Below are 15 crystals of space group P4mm that contain nickel with their degree of spin polarisation near the Fermi level and mean nearest-neighbour distance, each calculated with PBE using VASP 6.6.1.

| crystal | degree of spin polarisation (%) | mean nearest-neighbour distance (Å) |
|---|---|---|
| FeCo3Ni3Pt | 65.8 | 2.5133 |
| NiBiSO2 | 10.5 | 2.0964 |
| CoNi2Pt | 69.6 | 2.5211 |
| Ni3PdPt4 | 42.1 | 2.6119 |
| MnFe3Ni2Pd2 | 59.0 | 2.5804 |
| TiCoNiCu | 19.1 | 2.4998 |
| ZnCoNiSn | 6.4 | 2.6036 |
| MnFeNi2 | 28.8 | 2.4656 |
| TiAlNiAg | 16.2 | 2.5962 |
| CoNiCuPt | 56.6 | 2.5450 |
| Fe4CoNi2Pt | 74.7 | 2.4905 |
| FeNi3Pt4 | 50.3 | 2.6074 |
| Mn2Ni3Pd3N2 | 42.4 | 2.1028 |
| Mn3Co3Ni4 | 8.7 | 2.4706 |
| MnFeNi3Pd3 | 49.1 | 2.5742 |

The degree of spin polarisation near the Fermi level ranges from 6.4 % for ZnCoNiSn to 74.7 % for Fe4CoNi2Pt. In these crystals, the degree of spin polarisation near the Fermi level does not follow the mean nearest-neighbour distance in any clear way. The 6 crystals that contain platinum have a mean degree of spin polarisation near the Fermi level of 59.9 %, the others a mean of 26.7 %. The mean nearest-neighbour distance hardly differs between TiCoNiCu and Fe4CoNi2Pt, at 2.4998 Å and 2.4905 Å, while the degree of spin polarisation near the Fermi level differs clearly, at 19.1 % and 74.7 %.